### Crystals of four elements and their calculated bulk modulus, density and shear modulus

Listed below are the calculated bulk modulus, density and shear modulus of 16 crystals of four elements. All values come from PET-OMAD-S calculations carried out in UPET 0.3.1.

| crystal | bulk modulus (GPa) | density (g/cm³) | shear modulus (GPa) |
|---|---|---|---|
| Y2Sc3In3N8 (Cmm2) | 177 | 6.383 | 106 |
| Si2GeSn3C6 (Cm) | 158 | 5.777 | 103 |
| Ta2NbAl2W3 (C2) | 201 | 13.693 | 91 |
| AlGa2BN4 (Cm) | 211 | 4.996 | 66 |
| W2MoS6O3 (Cmmm) | 100 | 4.327 | 62 |
| TaNb2WGe4 (R3m) | 145 | 10.069 | 37 |
| Al4SbAsP2 (P-42m) | 69 | 3.305 | 36 |
| CaMg2SbAs (P-3m1) | 44 | 3.750 | 30 |
| PdPtPbSb (P3m1) | 110 | 12.472 | 30 |
| In3BAs2P2 (R3m) | 68 | 5.094 | 28 |
| BaSrMg4Sb4 (C2/m) | 37 | 4.391 | 24 |
| MgPbC2N4 (C2/m) | 71 | 4.737 | 22 |
| CdAg2SnS4 (Pmn2_1) | 58 | 5.021 | 15 |
| Zn2CdHg7Te10 (P1) | 42 | 7.323 | 13 |
| KSr2AsI2 (P-6m2) | 22 | 4.091 | 12 |
| Cs2SnPbI6 (P4/m) | 16 | 4.895 | 6 |

On the whole, a higher bulk modulus goes together with a higher shear modulus in this table. The tendency does not hold for every pair. For MgPbC2N4, the bulk modulus is higher than for CaMg2SbAs (71 GPa and 44 GPa), but the shear modulus is lower (22 GPa and 30 GPa).

The tendency is also not followed by AlGa2BN4 relative to Y2Sc3In3N8. At 211 GPa, the bulk modulus of AlGa2BN4 is higher than that of Y2Sc3In3N8 (177 GPa), whereas the shear modulus of AlGa2BN4, at 66 GPa, is lower than that of Y2Sc3In3N8, at 106 GPa. Of all crystals listed, Y2Sc3In3N8 has the highest shear modulus (106 GPa), while Cs2SnPbI6 has the lowest (6 GPa).